Here we turn to 13 crystals with the Heusler structure. Their lattice parameter a and degree of spin polarisation near the Fermi level, as listed in the table, come from calculations with PBE performed in Quantum ESPRESSO.

```
crystal,a (Å),degree of spin polarisation (%)
FePt2Ir,6.201,7
MnPd2Sb,6.474,16
MnAlPt2,6.195,17
MnAlGa2,6.411,40
Zn2FeSi,6.067,40
GaNi2Ru,5.859,45
Co2NiGe,5.675,57
Co2PdGe,5.896,58
Co2PtGe,5.928,59
NiRh2Sn,6.194,74
VFe2Si,5.619,83
VOs2Si,5.976,90
MnCo2Ge,5.736,93
```

The degree of spin polarisation near the Fermi level ranges from 7 % for FePt2Ir to 93 % for MnCo2Ge. The table shows a general tendency for the lattice parameter a to decrease with increasing degree of spin polarisation near the Fermi level, even if individual crystals depart from it. The tendency is not without exceptions. Thus VOs2Si has a higher degree of spin polarisation near the Fermi level than Co2NiGe (90 % against 57 %), yet its lattice parameter a is larger: 5.976 Å compared with 5.675 Å. A mean degree of spin polarisation near the Fermi level of 28 % holds for the 3 crystals that contain platinum, and one of 60 % for all other entries.